Computed values of formation energy and Young's modulus for crystals of space group Cm that contain phosphorus

This entry records calculated formation energy and Young's modulus for 10 crystals of space group Cm that contain phosphorus. All values were obtained with PET-OMAD-S as implemented in UPET 0.3.1.

| crystal | formation energy (eV/atom) | Young's modulus (GPa) |
|---|---|---|
| Ga3In3Sb2AsP3 | -0.1653 | 72.8 |
| Ga4In2As3P3 | -0.2812 | 89.4 |
| Al2Ga2SbAsP2 | -0.3282 | 91.1 |
| AlGa2In2P5 | -0.3429 | 94.3 |
| Al2Ga3As3P2 | -0.3936 | 99.0 |
| AlGa4As3P2 | -0.3713 | 100.1 |
| Al2Ga3As2P3 | -0.4138 | 102.8 |
| Al2In4PN5 | -0.3216 | 142.3 |
| InB4P5 | -0.1944 | 226.1 |
| B4P3N | -0.3223 | 345.9 |

Comparing the formation energy with the Young's modulus across the table reveals no clear pattern.